## Crystals of space group P1 that contain phosphorus: lattice parameter b, Debye temperature and longitudinal speed of sound

We calculated the lattice parameter b, Debye temperature and longitudinal speed of sound of 13 crystals of space group P1 that contain phosphorus with PBEsol in the unnamed plane-wave code, and the results are listed below.

| crystal | b (Å) | elastic Debye temperature (K) | longitudinal speed of sound (km/s) |
|---|---|---|---|
| Al3Sb5As4P4 | 8.19 | 203 | 3.0 |
| Al2In4SbAs4P | 7.28 | 269 | 4.4 |
| Mg2GeSnAs3P | 5.99 | 277 | 4.7 |
| ZnCdSn2As2P2 | 5.86 | 277 | 4.5 |
| GaIn5As2P4 | 7.19 | 288 | 4.7 |
| Cd2SiGeAs3P | 5.87 | 291 | 4.6 |
| Mg2GeSnAsP3 | 5.89 | 317 | 5.2 |
| Ga4In2As3P3 | 6.96 | 331 | 5.0 |
| Cd2SiGeAsP3 | 5.76 | 332 | 5.1 |
| AlGa4InAs3P3 | 6.88 | 359 | 5.3 |
| Al3Ga3As4P2 | 6.85 | 385 | 5.7 |
| Al2Ga4As3P3 | 6.80 | 393 | 5.7 |
| AlGa3InBP6 | 6.51 | 457 | 6.4 |

The Debye temperature ranges from 203 K for Al3Sb5As4P4 up to 457 K for AlGa3InBP6. If you sort the crystals by longitudinal speed of sound, the Debye temperature generally climbs along with it, if not at every single step. Mg2GeSnAs3P goes against this: its longitudinal speed of sound is higher than that of Cd2SiGeAs3P (4.7 km/s against 4.6 km/s), yet its Debye temperature is lower (277 K against 291 K). Taking the 6 crystals that contain gallium on their own, their Debye temperature averages 369 K. For the remaining crystals the mean is 281 K.